I ran PBE calculations in CP2K 2026.2 for 20 crystals that contain strontium, and the table gives the resulting band gaps. Before these runs, the structures had already been relaxed with LDA. The mean atomic mass was derived from the formula rather than from the runs. The calculations did not establish that every crystal here can be made. Several are known only on paper.

```
crystal        structure  band gap (eV)  mean atomic mass (u)
Sr2TiMnO6          Fm-3m           1.05                 37.40
SrCaCuO3            Imm2           0.00                 39.87
Sr3Mo2O9            R-3c           2.71                 42.77
Sr3Fe2O6          I4/mmm           0.00                 42.78
Ba2SrTi3O9         P-3m1           1.87                 43.32
Sr2NbMoO6         P4/mmm           0.00                 46.01
SrCaTi4Pb2O12     I4/mmm           1.94                 46.28
SrTiSeO2            Pmm2           1.16                 49.29
Sr2HfTiO6           Amm2           2.61                 49.76
BaSrNb2O6         P4/mmm           0.00                 50.68
Sr3W2O9             R-3c           3.39                 55.32
Sr2HfSnO6           I4/m           4.54                 56.84
BaSrTe2O6             Pm           2.06                 57.61
SrNbSeO2          P4/mmm           0.00                 58.30
BaSrHfSnO6          P4mm           2.83                 61.81
Ba3Sr3SnPbO2       P-4m2           0.00                103.28
Sr2FeI6            Fm-3m           0.61                110.28
SrPtAs          P6_3/mmc           0.00                119.21
BaSrPt2As2         P-3m1           0.00                127.49
BaSrPt2As2         P-6m2           0.00                127.49
```

The 3 crystals that contain hafnium had a mean band gap of 3.33 eV, against 0.87 eV for the rest. There was no clear trend between the band gap and the mean atomic mass in this set.